Table 1 lists the maximum atomic spin moment and density of states near the Fermi level of 9 point defects in crystals that contain aluminium. I calculated all values with r2SCAN in VASP 6.6.1.

```
crystal,crystal structure,defect,max. spin moment of an atom (μB),DOS within 0.4 eV of the Fermi level (states/eV per atom)
MnAlGe,P4/nmm,25% Si,2.5,0.334
Al6Co3NiRu2,Pmmm,"Ni-on-Al antisite (next to 6 Al, 4 Co, 2 Ni and 2 Ru), cell of 24 atoms",0.9,0.462
V2AlO4,Imma,"Ti-doped, cell of 28 atoms",2.4,0.249
Sr2AlMoO6,Fm-3m,"Nb-doped, cell of 40 atoms",0.8,0.208
AlFeCo2,Heusler,"Cd-doped, cell of 32 atoms",2.9,0.473
TaAlCo2,Heusler,"W-doped, cell of 32 atoms",1.2,0.188
Mn2AlGaSn2,P4mm,"Ga vacancy, cell of 23 atoms",3.6,0.467
Al3CoCuIr,P4mm,"Ga-doped, cell of 24 atoms",0.8,0.226
AlFe3,Cu3Au type,8.33% Pd,2.6,0.492
```

Splitting the table, the 4 crystals that contain cobalt average 1.4 μB in maximum atomic spin moment, while the others average 2.4 μB. The maximum atomic spin moment and the density of states near the Fermi level broadly go together in this table. A larger maximum atomic spin moment usually comes with a higher density of states near the Fermi level. An exception is Ti-doped V2AlO4: its maximum atomic spin moment of 2.4 μB is larger than that of the Ni-on-Al antisite in Al6Co3NiRu2 (0.9 μB), but its density of states near the Fermi level is lower, 0.249 states/eV per atom compared with 0.462 states/eV per atom.